Crystals that contain selenium: density and volume per atom from calculation

For 6 crystals that contain selenium, the density and volume per atom were calculated with BLYP+D4 in GPAW 26.7.0, and the table gathers the results. No calculation is behind the mean atomic mass. The formula of each crystal determines it.

```
crystal,mean atomic mass (u),density (g/cm³),volume per atom (Å³)
CaSe (zinc blende),60,2.844,34.8
CdSe (wurtzite),96,5.477,29.0
SnSe (rock salt),99,5.532,29.7
SnSe2 (CdI2 type),92,5.894,26.0
HgSe (zinc blende),140,7.653,30.3
PtSe2 (CdI2 type),118,9.616,20.3
```

The highest density in the table belongs to PtSe2, at 9.616 g/cm³, and the lowest density to CaSe, at 2.844 g/cm³. A higher density generally goes with a higher mean atomic mass here, although individual crystals may not follow it. SnSe2 and CdSe do not fit the pattern. The density of SnSe2, 5.894 g/cm³, is higher than that of CdSe, 5.477 g/cm³, but its mean atomic mass is lower: 92 u versus 96 u. Although its atoms are heavier, CdSe is less dense than SnSe2. Its volume per atom of 29.0 Å³, against 26.0 Å³ for SnSe2, accounts for this fully, since density is mean atomic mass over volume per atom.